## Density of states near the Fermi level and maximum atomic spin moment of point defects in crystals that contain fluorine

The table below lists 6 point defects in crystals that contain fluorine with their density of states near the Fermi level and maximum atomic spin moment, all of them calculated with r2SCAN in VASP.

| crystal | crystal structure | defect | DOS within 0.4 eV of the Fermi level (states/eV per atom) | max. spin moment of an atom (μB) |
|---|---|---|---|---|
| VTlAgF6 | F-43m | V vacancy, cell of 35 atoms | 0.7 | 0.24 |
| K2RhF6 | P-3m1 | K vacancy, cell of 26 atoms | 0.4 | 0.91 |
| TiCoF6 | Fm-3m | F vacancy, cell of 31 atoms | 0.4 | 2.71 |
| Cs2CoF6 | Fm-3m | Ni-doped, cell of 36 atoms | 0.1 | 3.45 |
| Sr2Fe2Se2OF2 | I4/mmm | Fe interstitial, cell of 37 atoms | 0.2 | 3.49 |
| NbFeF6 | Fm-3m | Nb vacancy, cell of 31 atoms | 0.2 | 4.04 |

- The V vacancy in VTlAgF6 comes out with the highest density of states near the Fermi level in the table, 0.7 states/eV per atom, while Ni-doped Cs2CoF6 has the lowest, 0.1 states/eV per atom.
- Looking across the table, a larger maximum atomic spin moment tends to come with a lower density of states near the Fermi level.
- An exception is the Nb vacancy in NbFeF6: its maximum atomic spin moment is larger than that of Ni-doped Cs2CoF6 (4.04 μB against 3.45 μB), yet its density of states near the Fermi level is higher (0.2 states/eV per atom against 0.1 states/eV per atom).